# Worked example: the shear modulus, Poisson's ratio and formation energy of crystals of 5 elements

The following table gives calculated values for the shear modulus, Poisson's ratio and formation energy of 12 crystals of 5 elements. The calculations were carried out in MACE 0.3.16 with MACE-MPA-0.

\begin{tabular}{lrrrr}
\hline
crystal & structure & shear modulus (GPa) & Poisson's ratio & formation energy (eV/atom) \\
\hline
Mg2ZnCdAgAu & P-6m2 & 18.4 & 0.37 & -0.23 \\
Cd2GeSnAsP3 & Pc & 18.1 & 0.35 & -0.07 \\
ZnCd3Te2SeS & Pmm2 & 15.5 & 0.34 & -0.55 \\
Mg2ZnCdSeS3 & Amm2 & 19.6 & 0.33 & -1.01 \\
MgAlGa3CdO8 & R3m & 65.7 & 0.32 & -2.23 \\
AlGa2InBi2As2 & Pm & 18.5 & 0.32 & -0.12 \\
LiTiSnSbO6 & R3 & 37.5 & 0.31 & -2.10 \\
Ba2Sc4ZrHfO12 & Pm & 64.2 & 0.31 & -3.41 \\
AlGa2In3As4P2 & C222 & 27.6 & 0.31 & -0.31 \\
AlGa3In2As5P & Cm & 28.6 & 0.30 & -0.33 \\
HfSiGeSnO8 & Cmmm & 115.2 & 0.27 & -2.42 \\
BaSrHfTiO6 & Pmmm & 98.0 & 0.25 & -3.38 \\
\hline
\end{tabular}

Among these crystals, the Poisson's ratio is highest for Mg2ZnCdAgAu and lowest for BaSrHfTiO6, with values of 0.37 and 0.25 respectively. In most cases, a crystal whose shear modulus is higher has a Poisson's ratio that is lower.

The tendency does not hold for every pair. Compare MgAlGa3CdO8 and AlGa3In2As5P: MgAlGa3CdO8 has the higher shear modulus (65.7 GPa against 28.6 GPa), while its Poisson's ratio is higher (0.32 against 0.30). If we separate the 3 crystals that contain hafnium from the rest, we find an average Poisson's ratio of 0.28 for this group and 0.33 for the remaining crystals.